This table contains 11 crystals that contain lead with their maximum atomic spin moment, degree of spin polarisation near the Fermi level and density of states near the Fermi level, calculated with WC in FLEUR MaX-R8.1. Crystal structures were relaxed with PBEsol before these calculations. The mean atomic mass is not a calculated result. It follows from the chemical formula.

| crystal | max. spin moment of an atom (μB) | degree of spin polarisation (%) | mean atomic mass (u) | DOS within 0.2 eV of the Fermi level (states/eV per atom) |
|---|---|---|---|---|
| YRu3Pb2 (P6/mmm) | 0.23 | 11 | 134.4 | 1.07 |
| RuPbO3 (cubic perovskite) | 0.81 | 3 | 71.3 | 0.60 |
| Co3PbN (Pm-3m) | 0.93 | 23 | 79.6 | 0.95 |
| Mn3Ge2Pb (P6/mmm) | 1.98 | 23 | 86.2 | 0.47 |
| TaFeSi2Pb2 (C2/m) | 2.45 | 24 | 117.9 | 0.59 |
| MnHg2Pb2 (Fmmm) | 2.91 | 14 | 174.1 | 0.59 |
| NdAuPb (P6_3mc) | 3.29 | 95 | 182.8 | 5.65 |
| Mn4HgPb (P-6m2) | 3.39 | 16 | 104.6 | 0.90 |
| NdAuPb (P6_3/mmc) | 3.43 | 90 | 182.8 | 4.07 |
| NdAuPb (P-3m1) | 3.45 | 88 | 182.8 | 5.50 |
| TaMnSi2Pb2 (C2/m) | 3.68 | 28 | 117.7 | 0.59 |

The highest degree of spin polarisation near the Fermi level in the table is that of NdAuPb (P6_3mc) (95 %), the lowest that of RuPbO3 (3 %). Crystals with a higher degree of spin polarisation near the Fermi level tend to have a larger maximum atomic spin moment.

One exception: degree of spin polarisation near the Fermi level is 24 % for TaFeSi2Pb2 and 16 % for Mn4HgPb, while maximum atomic spin moment is 2.45 μB for TaFeSi2Pb2 and 3.39 μB for Mn4HgPb, so the maximum atomic spin moment of TaFeSi2Pb2 is smaller despite its higher degree of spin polarisation near the Fermi level. A further exception is NdAuPb (P6_3mc), which has the higher degree of spin polarisation near the Fermi level (95 % against 28 % for TaMnSi2Pb2), yet its maximum atomic spin moment is smaller than that of TaMnSi2Pb2 (3.29 μB against 3.68 μB). The 3 crystals that contain neodymium have a mean degree of spin polarisation near the Fermi level of 91 %. For the others, the mean is 18 %.